## Calculated change in volume per atom and gap between filled and empty levels for point defects in crystals that contain oxygen

For 9 point defects in crystals that contain oxygen, change in volume per atom and gap between filled and empty levels were computed at the PBEsol level with the unnamed plane-wave code, as listed below.

| crystal | crystal structure | defect | change in volume (%) | gap between filled and empty levels (eV) |
|---|---|---|---|---|
| SnO2 | I4_1/amd | P-doped, cell of 30 atoms | 3.891 | 0.40 |
| Zr3TiO8 | P-43m | Hf-doped, cell of 48 atoms | 0.697 | 3.48 |
| HfTi3O8 | Cm | 4.17% N | 0.409 | 0.38 |
| GeO2 | rutile | 25% Pb | 12.200 | 0.43 |
| MgZnSiO4 | Imma | B-doped, cell of 56 atoms | 0.028 | 0.00 |
| Ba2TaAlO6 | Fm-3m | Hf-doped, cell of 40 atoms | 3.233 | 0.00 |
| Cr2O3 | R-3c | Cl-doped, cell of 40 atoms | 2.697 | 0.00 |
| MgO2 | Pa-3 | Be-doped, cell of 48 atoms | -2.164 | 3.92 |
| In2Ag3BiO6 | C2/m | Ti-doped, cell of 36 atoms | -1.400 | 0.00 |

Sorting by gap between filled and empty levels gives no recognizable pattern in change in volume per atom.